## Computed defect formation energy and density of states near the Fermi level of point defects in crystals that contain nickel

This record gives calculated defect formation energy and density of states near the Fermi level for 16 point defects in crystals that contain nickel. The calculations were run in CP2K with PBE.

| crystal | crystal structure | defect | defect formation energy (eV) | DOS within 0.4 eV of the Fermi level (states/eV per atom) |
|---|---|---|---|---|
| LaNi2P2 | I4/mmm | P vacancy, cell of 24 atoms | 2.33 | 0.53 |
| Ti2CoNiSi8 | Cmmm | Ti vacancy, cell of 23 atoms | 3.97 | 0.41 |
| TiAl3Ni2 | P-3m1 | Al vacancy (next to 6 Al and 6 Ni), cell of 23 atoms | 1.85 | 0.77 |
| NiRuSi4 | P4/mmm | Si-on-Ni antisite, cell of 24 atoms | 1.75 | 0.28 |
| NiS | NiAs type | S-on-Ni antisite, cell of 36 atoms | 2.28 | 0.75 |
| Al3NiCuIr | P4mm | O interstitial, cell of 25 atoms | −0.39 | 0.27 |
| In3Ni2 | P-3m1 | B interstitial, cell of 31 atoms | 2.61 | 0.33 |
| AlGaNi2 | Heusler | Ga vacancy, cell of 31 atoms | 1.76 | 0.50 |
| ZrNi2 | cubic Laves | Ni-on-Zr antisite, cell of 24 atoms | −1.67 | 0.93 |
| Al4NiRhRu2 | R-3m | Rh-on-Ru antisite, cell of 32 atoms | −0.65 | 0.23 |
| NiPtSi | I-4m2 | Pt vacancy, cell of 23 atoms | 2.42 | 0.47 |
| Al4Ni2AgRu | R-3m | Ru-on-Ni antisite, cell of 32 atoms | −0.27 | 0.34 |
| Hf6NiSb2 | P-62m | Hf vacancy (14-fold site), cell of 26 atoms | 2.84 | 0.73 |
| CoNiGe2 | Pmn2_1 | Ni-on-Co antisite, cell of 32 atoms | −0.34 | 0.42 |
| SrNi2As2 | I4/mmm | Ni-on-As antisite, +3% biaxial strain in the (001) plane, cell of 25 atoms | 1.70 | 0.68 |
| NiAsSe | P2_13 | Se-on-Ni antisite, cell of 24 atoms | 1.99 | 0.48 |

The data showed no consistent trend between the density of states near the Fermi level and the defect formation energy. The energies listed were for neutral defects, referenced to the pure elements as the source and sink of atoms.